**Table of crystals that contain zirconium with their shear modulus, minimum optical phonon frequency and elastic constant C11**

This covers 10 crystals that contain zirconium. The shear modulus, minimum optical phonon frequency and elastic constant C11 in the table were all obtained from PET-OMAD-S calculations in UPET 0.3.1.

| crystal | structure | shear modulus (GPa) | min. optical phonon at Γ (cm⁻¹) | C11 (GPa) |
|---|---|---|---|---|
| ZrHfTiN3 | I4mm | 148.8 | 144 | 450.8 |
| Zr2MoC2N | P3m1 | 147.5 | 128 | 442.1 |
| ZrN | NiAs type | 113.5 | 174 | 368.8 |
| MgZr2N3Cl | P4/mmm | 93.1 | 86 | 380.9 |
| ZrMoN2 | R-3m | 83.4 | 162 | 386.8 |
| Zr4AlInN2 | P-6m2 | 80.3 | 67 | 233.6 |
| PbZrO3 | cubic perovskite | 76.2 | -141 | 313.4 |
| MgZr2BrN3 | P4/mmm | 74.8 | 53 | 329.8 |
| Zr4AlCd | P-6m2 | 38.8 | 64 | 154.2 |
| Zr3Si3N8 | P-6 | 29.1 | -142 | 139.6 |

The highest elastic constant C11 here belongs to ZrHfTiN3, at 450.8 GPa. The lowest elastic constant C11 belongs to Zr3Si3N8, at 139.6 GPa. Going up in elastic constant C11, the shear modulus mostly goes up as well: a higher elastic constant C11 tends to come with a higher shear modulus. ZrMoN2 doesn't fit that tendency. Its elastic constant C11 is higher than that of ZrN (386.8 GPa against 368.8 GPa), yet its shear modulus is lower (83.4 GPa against 113.5 GPa).

One thing to keep in mind with these phonon frequencies: the negative ones stand for imaginary frequencies, which point to the structure being unstable in this form.